**Crystals that contain molybdenum: band gaps**

This table gives the band gaps of 17 crystals that contain molybdenum. The figures were calculated, using HSE06 within VASP 6.6.1. Before these calculations, the structures were relaxed using PBE+D3(BJ), which is not the method used for the values here. The column of mean atomic masses needs no calculation, since it comes straight from the formula.

```
crystal      structure  mean atomic mass (u)  band gap (eV)
MoS2         CdI2 type                 53.36           0.00
WMo3S8              Cm                 60.68           1.35
Mo2SeS3           Pmm2                 61.18           1.26
YMoSe3            P3m1                 84.35           0.00
MoTeS           P6_3mc                 85.20           0.78
Mo2TeSe3        Pmn2_1                 92.74           1.18
WMoSe6            Pmma                 94.20           0.00
WMoSe4            Pmmn                 99.28           1.28
MoTeSe              Cm                100.84           0.98
MoTeSe             R3m                100.84           0.98
MoTeSe              Pm                100.84           1.20
MoTeSe          P6_3mc                100.84           0.97
Ta2Mo2TeSe7         Pm                102.85           0.00
WMoTe2SeS       Pmn2_1                107.67           1.03
W3MoTe3Se4S         Pm                114.85           1.12
WMoTe3S         Pmn2_1                115.77           1.06
WMoTe4          Pmn2_1                131.70           0.00
```

In this table there is no clear relation between the band gap and the mean atomic mass. The band gap hardly separates Mo2SeS3 (1.26 eV) from WMoSe4 (1.28 eV). The mean atomic mass, by contrast, does: 61.18 u against 99.28 u.